Calculated longitudinal speed of sound and Young's modulus of crystals of two elements

For 14 crystals of two elements we calculated the longitudinal speed of sound and Young's modulus with PBE+D3, using CP2K. The results are collected in the table below.

\begin{tabular}{lrr}
\hline
crystal & longitudinal speed of sound (km/s) & Young's modulus (GPa) \\
\hline
LiBr (zinc blende) & 3.19 & 17.13 \\
HgTe (wurtzite) & 2.64 & 29.41 \\
BaHg (CsCl type) & 2.40 & 36.97 \\
LaHg (CsCl type) & 2.93 & 53.30 \\
LiCl (rock salt) & 5.62 & 59.88 \\
LaSn3 (Cu3Au type) & 3.58 & 71.92 \\
LaIn3 (Cu3Au type) & 3.54 & 76.50 \\
InP (zinc blende) & 4.71 & 78.68 \\
CdO (rock salt) & 4.83 & 118.37 \\
InN (zinc blende) & 5.39 & 135.57 \\
GaN (zinc blende) & 7.26 & 257.21 \\
BAs (zinc blende) & 7.63 & 288.71 \\
GaN (rock salt) & 7.61 & 365.64 \\
SiC (zinc blende) & 12.20 & 450.91 \\
\hline
\end{tabular}

The longitudinal speed of sound and the Young's modulus broadly increase together across the table. This tendency is not without exceptions. LiCl has a higher longitudinal speed of sound than InP (5.62 km/s against 4.71 km/s), yet its Young's modulus is lower (59.88 GPa against 78.68 GPa). Crystals that contain nitrogen, of which there are 3, show a mean Young's modulus of 252.81 GPa, against 116.53 GPa for the rest of the table.